Band gap, lattice parameter b and mean nearest-neighbour distance for crystals of space group Pmc2_1 that contain nitrogen

Calculated values of band gap, lattice parameter b and mean nearest-neighbour distance for 9 crystals of space group Pmc2_1 that contain nitrogen follow. Method: r2SCAN. Program: VASP.

```
crystal	band gap (eV)	b (Å)	mean nearest-neighbour distance (Å)
GaInSbN	0.0	6.8995	2.209
In2PN	0.0	6.6718	2.277
Ga2PN	0.6	6.0915	2.074
AlGaPN	0.6	6.0471	2.042
GaInN2	0.8	5.8612	2.003
ZnInNO	0.5	5.8083	2.037
InAlN2	1.8	5.7725	1.956
GaBPN	0.8	5.6819	1.798
B2PN	1.2	5.0304	1.698
```

Where the mean nearest-neighbour distance is larger, the lattice parameter b is usually larger too. Compare In2PN and GaInSbN: mean nearest-neighbour distance 2.277 Å against 2.209 Å, lattice parameter b 6.6718 Å against 6.8995 Å. Despite the larger mean nearest-neighbour distance, In2PN has the smaller lattice parameter b. Of all entries, GaInSbN shows the largest lattice parameter b (6.8995 Å) and B2PN the smallest lattice parameter b (5.0304 Å). Averaged over the 5 crystals that contain indium, the lattice parameter b is 6.2027 Å. Averaged over the others, it is 5.7127 Å.